The table lists 19 crystals of space group C2 with their band gap, mean nearest-neighbour distance and effective hole mass, calculated with PBE+D3(BJ) in VASP. The formula alone fixes the mean atomic mass, so this column is not a calculated result.

| crystal | band gap (eV) | mean nearest-neighbour distance (Å) | hole mass (mₑ) | mean atomic mass (u) |
|---|---|---|---|---|
| HfTiI8 | 0.998 | 2.708 | 0.612 | 124 |
| ZnHg2Se3 | 0.713 | 2.510 | 0.650 | 117 |
| BiSbBr6 | 2.285 | 2.835 | 2.070 | 101 |
| Te2S | 0.492 | 2.560 | 0.176 | 96 |
| GdYBr6 | 2.106 | 2.799 | 1.010 | 91 |
| SiPbBr6 | 2.009 | 2.499 | 1.536 | 89 |
| AlIn4SbAs2P2 | 0.378 | 2.514 | 0.081 | 82 |
| CuSbP2Se6 | 0.676 | 2.306 | 0.576 | 72 |
| TiBr3Cl | 1.627 | 2.387 | 1.046 | 65 |
| AlPTe2S2 | 0.475 | 2.249 | 0.826 | 63 |
| SiPbCl6 | 3.426 | 2.312 | 2.215 | 56 |
| Nb2BiSbCl16 | 1.563 | 2.385 | 2.007 | 54 |
| GaB5Sb3N3 | 0.425 | 1.701 | 0.263 | 44 |
| AlB5Sb3N3 | 0.470 | 1.695 | 0.317 | 41 |
| AlGaCl6 | 3.721 | 2.338 | 1.714 | 39 |
| Li3AlGa2S6 | 1.696 | 2.325 | 0.492 | 32 |
| Li3Al2GaS6 | 2.015 | 2.316 | 0.568 | 28 |
| AlB5P3N3 | 1.172 | 1.605 | 0.543 | 18 |
| KLiH2O2 | 3.414 | 1.386 | 2.977 | 13 |

KLiH2O2 has the largest effective hole mass in the table, 2.977 mₑ, and AlIn4SbAs2P2 the smallest, 0.081 mₑ. Comparing any two crystals, the one with the larger effective hole mass usually has the larger band gap too. For AlPTe2S2 and Li3AlGa2S6, the effective hole mass is 0.826 mₑ and 0.492 mₑ, and the band gap is 0.475 eV and 1.696 eV. Here the crystal with the larger effective hole mass has the smaller band gap, against the tendency. Of the crystals listed, 4 contain chlorine. Their mean effective hole mass is 1.746 mₑ, compared with 0.846 mₑ for the others. The effective hole mass is 0.576 mₑ for CuSbP2Se6 and 0.568 mₑ for Li3Al2GaS6, nearly the same. The band gap, however, is 0.676 eV for CuSbP2Se6 and 2.015 eV for Li3Al2GaS6.